All entries in the table below, the lattice parameter a and density of states near the Fermi level of 12 crystals of space group P-3m1, are results of calculations with PBE+D3(BJ) performed in VASP 6.6.1.

| crystal | a (Å) | DOS within 0.2 eV of the Fermi level (states/eV per atom) |
|---|---|---|
| GaSbCl | 4.110 | 0.333 |
| Sn3Te2Se4 | 3.914 | 0.279 |
| ZrTeSe | 3.809 | 0.255 |
| Zr3Te2Se4 | 3.768 | 0.241 |
| SnSeS | 3.755 | 0.439 |
| ZrPt2Se6 | 3.742 | 0.155 |
| HfPt2Se6 | 3.736 | 0.130 |
| TiPt2Se6 | 3.688 | 0.278 |
| GaAuSeS | 3.523 | 0.566 |
| Ge3Se2S4 | 3.470 | 0.141 |
| AlBP2 | 3.248 | 0.299 |
| Li2Ag4O3 | 3.087 | 0.476 |

- In this set, no crystal exceeds GaAuSeS in density of states near the Fermi level (0.566 states/eV per atom), and none falls below HfPt2Se6 (0.130 states/eV per atom).
- No clear connection between the lattice parameter a and the density of states near the Fermi level emerges from these data.
- A useful split is between the 3 crystals that contain platinum and the others. The mean density of states near the Fermi level is 0.188 states/eV per atom for the former and 0.337 states/eV per atom for the latter.
- Zr3Te2Se4 and SnSeS have almost equal lattice parameter a, 3.768 Å and 3.755 Å, yet their density of states near the Fermi level is quite different: 0.241 states/eV per atom for the first and 0.439 states/eV per atom for the second.